### Results for crystals of space group Pm-3n: volume per atom, density and formation energy

For 9 crystals of space group Pm-3n, the volume per atom, density and formation energy were computed with SevenNet using SevenNet-l3i5. The values are collected in the table below. Strictly speaking, the mean atomic mass is not an outcome of the calculations but a consequence of the composition given by the formula.

| crystal | volume per atom (Å³) | mean atomic mass (u) | density (g/cm³) | formation energy (eV/atom) |
|---|---|---|---|---|
| Ta3Sb | 18.64 | 166.15 | 14.8 | −0.1092 |
| Nb3Pt | 17.65 | 118.45 | 11.1 | −0.3933 |
| Nb3Sb | 18.74 | 100.12 | 8.9 | −0.2703 |
| Nb3In | 19.04 | 98.38 | 8.6 | 0.0142 |
| V3Sb | 15.02 | 68.65 | 7.6 | −0.2017 |
| Ti3Sb | 17.77 | 66.34 | 6.2 | −0.4613 |
| Cr3Ga | 12.14 | 56.43 | 7.7 | −0.1142 |
| V3Ga | 13.71 | 55.64 | 6.7 | −0.1729 |
| MgO | 14.97 | 20.15 | 2.2 | −2.5686 |

The volume per atom ranges from 12.14 Å³ for Cr3Ga to 19.04 Å³ for Nb3In. Crystals with a larger volume per atom tend to have a higher mean atomic mass as well. A comparison of Nb3In with Ta3Sb runs the other way. With 19.04 Å³ against 18.64 Å³, the volume per atom of Nb3In is larger, while its mean atomic mass, 98.38 u against 166.15 u, is lower. In the series V3Sb 15.02 Å³, Nb3Sb 18.74 Å³, Ta3Sb 18.64 Å³, one element is replaced at each step by the next member down its group, but the volume per atom does not change in one direction throughout.